## Calculated density and band gap in crystals that contain lithium

This table covers 7 crystals that contain lithium. For each crystal it gives density and band gap, as calculated with WC in SIESTA.

```json
[
  {"crystal": "Cs2LiAlI6 (P4/mmm)", "density (g/cm³)": 4.731, "band gap (eV)": 0.0},
  {"crystal": "Li3Pb (Fm-3m)", "density (g/cm³)": 5.087, "band gap (eV)": 0.0},
  {"crystal": "LiAu3 (I4/mmm)", "density (g/cm³)": 15.329, "band gap (eV)": 0.0},
  {"crystal": "Li2MgPb (P6_3/mmc)", "density (g/cm³)": 4.457, "band gap (eV)": 0.0},
  {"crystal": "Li2NbVO6 (R-3)", "density (g/cm³)": 4.236, "band gap (eV)": 1.3},
  {"crystal": "LiNbO3 (R-3c)", "density (g/cm³)": 4.587, "band gap (eV)": 2.4},
  {"crystal": "Li2Se (antifluorite)", "density (g/cm³)": 2.858, "band gap (eV)": 3.2}
]
```

Where the density is higher, the band gap is usually smaller. The tendency fails for LiNbO3 and Li2MgPb. The density is 4.587 g/cm³ for LiNbO3 and 4.457 g/cm³ for Li2MgPb. The band gap is 2.4 eV for LiNbO3 and 0.0 eV for Li2MgPb, so that of LiNbO3 is larger. The density is highest for LiAu3 (15.329 g/cm³). It is lowest for Li2Se (2.858 g/cm³).

Measured band gaps are usually larger than those from WC.